# Work function, surface energy and mean nearest-neighbour distance of films that contain niobium

Using the unnamed code at the PBE level, we obtained the work function, surface energy and mean nearest-neighbour distance of 11 films that contain niobium, as listed below.

| crystal | crystal structure | film | work function (eV) | surface energy (J/m²) | mean nearest-neighbour distance (Å) |
|---|---|---|---|---|---|
| SrNb2PbO6(100) | I-42m | 5.7 Å | 2.9 | 0.813 | 2.03 |
| Ti5Nb(010) | Cm | 7.1 Å | 3.3 | 1.938 | 2.74 |
| Nb3VC2(11-20) | P3m1 | 9.3 Å | 3.3 | 2.913 | 2.09 |
| TiNbAlC(11-20) | P6_3mc | 6.2 Å | 3.4 | 2.517 | 2.22 |
| Nb2CN(100) | Imm2 | 9.0 Å | 3.9 | 2.648 | 2.15 |
| NbP(110) | I4_1md | 7.1 Å | 4.0 | 2.177 | 2.47 |
| ScNbInC(10-10) | P6_3mc | 5.6 Å | 4.0 | 1.876 | 2.40 |
| Ta2NbC3(10-10) | P-3m1 | 5.5 Å | 4.3 | 3.237 | 2.05 |
| ZrNb2(010) | Fmmm | 4.9 Å | 4.3 | 1.749 | 2.80 |
| TiNbO4(100) | P-42_1m | 4.8 Å | 4.4 | 0.802 | 1.88 |
| TaNbRu2(110) | P4/mmm | 6.5 Å | 4.6 | 2.352 | 2.67 |

At 4.6 eV, the work function of TaNbRu2(110) is the largest in the table. That of SrNb2PbO6(100), 2.9 eV, is the smallest. No clear relation between work function and mean nearest-neighbour distance is apparent in this table.